## Density, formation energy and mean nearest-neighbour distance for crystals that contain antimony

Set: 14 crystals that contain antimony. Quantities: density, formation energy and mean nearest-neighbour distance. Source: SevenNet-l3i5+D3(BJ) calculations in SevenNet 0.13.0.

<table>
<tr><th>crystal</th><th>density (g/cm³)</th><th>formation energy (eV/atom)</th><th>mean nearest-neighbour distance (Å)</th></tr>
<tr><td>In4SbAs3 (Cm)</td><td>5.59</td><td>−0.14</td><td>2.665</td></tr>
<tr><td>Bi5SbTe9 (Cm)</td><td>7.72</td><td>−0.23</td><td>3.077</td></tr>
<tr><td>Y4NbBi2SbO14 (C2/m)</td><td>6.54</td><td>−2.61</td><td>2.124</td></tr>
<tr><td>Sb2Te2O (C2/m)</td><td>6.46</td><td>−0.48</td><td>2.531</td></tr>
<tr><td>Al5SbAs2P2 (Imm2)</td><td>3.40</td><td>−0.40</td><td>2.430</td></tr>
<tr><td>Y2BiSbO7 (Imma)</td><td>6.72</td><td>−2.46</td><td>2.126</td></tr>
<tr><td>Ba2YSbO6 (Fm-3m)</td><td>6.34</td><td>−2.79</td><td>2.228</td></tr>
<tr><td>Ta6NbSbN8O8 (P1)</td><td>7.80</td><td>−1.68</td><td>1.949</td></tr>
<tr><td>AlGaIn2Sb4 (Cm)</td><td>5.33</td><td>−0.06</td><td>2.698</td></tr>
<tr><td>ScSbO4 (I-4)</td><td>2.45</td><td>−2.02</td><td>1.898</td></tr>
<tr><td>BiSbSe3 (R3m)</td><td>6.98</td><td>−0.34</td><td>2.868</td></tr>
<tr><td>AlSb (zinc blende)</td><td>4.23</td><td>−0.09</td><td>2.667</td></tr>
<tr><td>Mg3Sb2 (P-3m1)</td><td>4.12</td><td>−0.34</td><td>2.858</td></tr>
<tr><td>RbSbF6 (R-3)</td><td>4.03</td><td>−2.67</td><td>2.050</td></tr>
</table>

Of all entries, Bi5SbTe9 shows the largest mean nearest-neighbour distance, 3.077 Å. At the other end is ScSbO4, with 1.898 Å. In most cases, where the formation energy is higher, the mean nearest-neighbour distance is larger. Ta6NbSbN8O8 goes against this. Its formation energy is higher than that of Ba2YSbO6 (−1.68 eV/atom against −2.79 eV/atom). Yet its mean nearest-neighbour distance is smaller (1.949 Å against 2.228 Å).